**Table of volume per atom, Poisson's ratio, Debye temperature and density for crystals that contain barium**

The table lists the volume per atom, Poisson's ratio, Debye temperature and density of 8 crystals that contain barium, as calculated with MACE-MPA-0 in MACE.

| crystal | structure | volume per atom (Å³) | Poisson's ratio | elastic Debye temperature (K) | density (g/cm³) |
|---|---|---|---|---|---|
| BaGe5 | P6/mmm | 23.29 | 0.31 | 217.33 | 5.946 |
| BaMgSO | Cmcm | 20.98 | 0.26 | 324.41 | 4.150 |
| Ba2NbPbO6 | P4/mmm | 16.18 | 0.30 | 365.20 | 6.883 |
| Ba3Ti2SnO9 | Cm | 13.61 | 0.30 | 390.68 | 6.267 |
| BaSr2Sn3O9 | P-3m1 | 14.14 | 0.26 | 484.96 | 6.363 |
| Ba2SrZr3O9 | Pmm2 | 15.23 | 0.27 | 498.03 | 5.668 |
| Ba3Zr2TiO9 | P4/mmm | 14.69 | 0.26 | 526.09 | 5.924 |
| Ba2SrCaTi4O12 | I4/mmm | 12.55 | 0.26 | 619.78 | 5.198 |

With 619.78 K, the Debye temperature of Ba2SrCaTi4O12 is the highest in the table. That of BaGe5, 217.33 K, is the lowest. A general tendency is observed for the volume per atom to fall as the Debye temperature rises.

The tendency is not followed by Ba2SrZr3O9 and Ba3Ti2SnO9. Although the Debye temperature of Ba2SrZr3O9 is higher (498.03 K against 390.68 K), its volume per atom is larger than that of Ba3Ti2SnO9 (15.23 Å³ against 13.61 Å³). For the 3 crystals that contain strontium, the mean Debye temperature amounts to 534.26 K. For all others it is 364.74 K.